VASP 6.6.1 was used with PBE to calculate the density and formation energy of the 10 crystals of four elements tabulated below. Mean atomic masses are included for reference and are derived from the formulae, not from the calculations.

| crystal | structure | density (g/cm³) | mean atomic mass (u) | formation energy (eV/atom) |
|---|---|---|---|---|
| KLiPbN2 | P-4m2 | 4.84 | 56 | 0.28 |
| ZrNiSi2Ge2 | F222 | 6.11 | 59 | −0.11 |
| AgSnTeSe | R3m | 6.95 | 108 | −0.22 |
| Al3B5As4N4 | Cm | 3.57 | 31 | −0.23 |
| GaInAg2S4 | Ama2 | 4.59 | 66 | −0.39 |
| Na2MnZnP2 | P-4m2 | 3.38 | 38 | −0.44 |
| Al6SbAs4P | Cm | 3.53 | 51 | −0.44 |
| Al5AsP3N | Cm | 2.80 | 32 | −0.61 |
| ZrTiGe2O8 | P-42m | 5.37 | 34 | −2.24 |
| CaTiSO2 | P3m1 | 3.54 | 30 | −2.52 |

Crystals with a higher formation energy generally also have a higher mean atomic mass, although the pattern is not without exceptions. Al3B5As4N4 and Na2MnZnP2 go against this tendency. The formation energy of Al3B5As4N4 is higher (−0.23 eV/atom compared with −0.44 eV/atom), but its mean atomic mass, at 31 u, is lower than the 38 u of Na2MnZnP2. The values of formation energy span from −2.52 eV/atom (CaTiSO2) up to 0.28 eV/atom (KLiPbN2).

Whether each of these crystals can be made is not shown by the calculations, and some of them exist only on paper.